This table gives calculated values of the density of states near the Fermi level and work function for 11 films that contain nitrogen. The calculations used PBEsol and were carried out in VASP 6.6.1.

```
crystal,crystal structure,film,DOS within 0.2 eV of the Fermi level (states/eV per atom),work function (eV)
Ta2CN(100),Imm2,7.4 Å,0.6,4.4
NbVN2(11-20),P-6m2,7.2 Å,0.7,4.0
Zr5CN4(100),C2/m,4.7 Å,0.5,3.9
YSc2N3(10-10),P-3m1,11.3 Å,0.3,3.6
HfTiN(100),Cmmm,6.9 Å,0.7,3.6
ScTaN2(11-20),P6_3/mmc,4.6 Å,0.6,3.4
Ti2N(100),rutile,4.9 Å,1.5,3.4
Ti2CN(010),Pmmn,4.2 Å,0.4,3.2
ZrTiN(100),Pmn2_1,6.3 Å,1.0,3.1
ZrN(110),rock salt,8.1 Å,0.5,2.9
LaNiBN(001),P4/nmm,14.7 Å,0.5,2.2
```

The work function does not follow the density of states near the Fermi level in any recognizable way across the crystals listed.